Calculated values (LAK, VASP) of the densities of states near the Fermi level are tabulated for 13 crystals of four elements. The crystal structures had been relaxed beforehand with PBE+D3(BJ). The column of mean atomic mass was obtained from the formula alone.

```
crystal     structure  DOS within 0.2 eV of the Fermi level (states/eV per atom)  mean atomic mass (u)
WMoP2Br2        P-6m2                                                       1.01                  83.6
Nb2TeSe2S        P3m1                                                       0.93                  83.9
ZrReTeS3         P3m1                                                       0.75                  83.5
TaBi2SbI2       P-6m2                                                       0.56                 162.4
NbWSe3S          P3m1                                                       0.43                  91.0
ReMoSe2S2          Cm                                                       0.39                  84.0
GaSbAsN           R3m                                                       0.39                  70.1
MoSnTe2Se2      P-6m2                                                       0.29                 104.6
NbMo2Se3S3       P3m1                                                       0.27                  68.7
TaMo2Se3S3       P3m1                                                       0.25                  78.4
GaB3AsN3         Pmm2                                                       0.13                  27.4
VMo2Se3S3        P3m1                                                       0.12                  64.0
CuSbBr2F2        P4mm                                                       0.11                  63.9
```

Crystals with a higher density of states near the Fermi level mostly have a higher mean atomic mass as well. ZrReTeS3 and MoSnTe2Se2 run against this. ZrReTeS3 has the higher density of states near the Fermi level (0.75 states/eV per atom against 0.29 states/eV per atom), but its mean atomic mass, 83.5 u, is lower than the 104.6 u of MoSnTe2Se2.